# Crystals that contain nitrogen: mean nearest-neighbour distance, effective electron mass and effective hole mass

Here are the mean nearest-neighbour distance, effective electron mass and effective hole mass for 15 crystals that contain nitrogen. All values were calculated with LDA, using ABINIT 10.8.3.

```json
[
  {"crystal": "BN", "structure": "R3m", "mean nearest-neighbour distance (Å)": 1.4369, "electron mass (mₑ)": 0.49, "hole mass (mₑ)": 0.9},
  {"crystal": "GaB2PN2", "structure": "P3m1", "mean nearest-neighbour distance (Å)": 1.6388, "electron mass (mₑ)": 0.41, "hole mass (mₑ)": 0.4},
  {"crystal": "AlBN2", "structure": "R3m", "mean nearest-neighbour distance (Å)": 1.6406, "electron mass (mₑ)": 0.40, "hole mass (mₑ)": 0.9},
  {"crystal": "GaAlN2", "structure": "P-4m2", "mean nearest-neighbour distance (Å)": 1.8896, "electron mass (mₑ)": 0.29, "hole mass (mₑ)": 0.5},
  {"crystal": "GaAlN2", "structure": "P3m1", "mean nearest-neighbour distance (Å)": 1.8901, "electron mass (mₑ)": 0.26, "hole mass (mₑ)": 0.7},
  {"crystal": "InAlN2", "structure": "P3m1", "mean nearest-neighbour distance (Å)": 1.9348, "electron mass (mₑ)": 0.17, "hole mass (mₑ)": 0.5},
  {"crystal": "InAlN2", "structure": "Pmc2_1", "mean nearest-neighbour distance (Å)": 1.9392, "electron mass (mₑ)": 0.20, "hole mass (mₑ)": 0.5},
  {"crystal": "AlGaIn2N4", "structure": "Pm", "mean nearest-neighbour distance (Å)": 1.9535, "electron mass (mₑ)": 0.15, "hole mass (mₑ)": 0.4},
  {"crystal": "GaInN2", "structure": "Pmc2_1", "mean nearest-neighbour distance (Å)": 1.9790, "electron mass (mₑ)": 0.09, "hole mass (mₑ)": 0.2},
  {"crystal": "GaInN2", "structure": "I-42d", "mean nearest-neighbour distance (Å)": 1.9859, "electron mass (mₑ)": 0.08, "hole mass (mₑ)": 0.2},
  {"crystal": "AlN", "structure": "rock salt", "mean nearest-neighbour distance (Å)": 2.0018, "electron mass (mₑ)": 0.40, "hole mass (mₑ)": 0.6},
  {"crystal": "ScInN2", "structure": "I-42d", "mean nearest-neighbour distance (Å)": 2.0889, "electron mass (mₑ)": 0.47, "hole mass (mₑ)": 1.6},
  {"crystal": "Al2InP2N", "structure": "I-4m2", "mean nearest-neighbour distance (Å)": 2.1816, "electron mass (mₑ)": 0.09, "hole mass (mₑ)": 0.2},
  {"crystal": "YScGaN3", "structure": "P3m1", "mean nearest-neighbour distance (Å)": 2.2173, "electron mass (mₑ)": 0.34, "hole mass (mₑ)": 0.7},
  {"crystal": "YScIn2N4", "structure": "R-3m", "mean nearest-neighbour distance (Å)": 2.2960, "electron mass (mₑ)": 0.59, "hole mass (mₑ)": 0.6}
]
```

The mean nearest-neighbour distance ranges from 1.4369 Å for BN to 2.2960 Å for YScIn2N4. The effective hole mass does not follow the mean nearest-neighbour distance in any obvious pattern here.